**Comparing ionisation energy, band gap and electron affinity in films with (110) faces**

What the table holds is the ionisation energy, band gap and electron affinity of 11 films with (110) faces, and every value comes from a WC calculation run in Quantum ESPRESSO 7.5. Before any of these calculations, the crystal structures had been relaxed with PBEsol, which is another method.

```
crystal          crystal structure                    film  ionisation energy (eV)  band gap (eV)  electron affinity (eV)
Sc4AlN5(110)                  C2/m                   8.8 Å                     3.2           0.69                   2.553
ZrO2(110)                        –  7 Å, Zr at the surface                     5.9           3.26                   2.616
AlSb(110)              zinc blende                  17.4 Å                     4.9           0.60                   4.272
Cs2PtI2Br4(110)                  –   8 Å, I at the surface                     5.6           0.90                   4.738
AlN(110)               zinc blende                   6.2 Å                     5.8           2.47                   3.323
Si(110)                    diamond        11.5 Å, H-capped                     4.7           0.85                   3.804
GaAlN2(110)                      –  8 Å, Al at the surface                     4.4           0.98                   3.420
SiO2(110)                   rutile                   5.9 Å                     8.1           4.11                   4.012
Zr3W2O10(110)                    –   7 Å, W at the surface                     4.9           0.31                   4.615
Cs2PtBr6(110)                    –  8 Å, Br at the surface                     6.4           1.64                   4.720
Y2Si2O7(110)                  C2/m                  16.1 Å                     6.4           4.31                   2.046
```

As a rough rule in this table, a higher ionisation energy goes along with a larger band gap, with some exceptions. Not every pair fits. With 4.9 eV, AlSb(110) has a higher ionisation energy than GaAlN2(110) (4.4 eV), and still its band gap of 0.60 eV is smaller than that of GaAlN2(110), 0.98 eV. If we look down the band gap column, Y2Si2O7(110) has the largest band gap, 4.31 eV, while Zr3W2O10(110) has the smallest band gap, 0.31 eV. Here's one grouping: 4 crystals that contain oxygen, with a mean band gap of 3.00 eV, and the others, with a mean of 1.16 eV.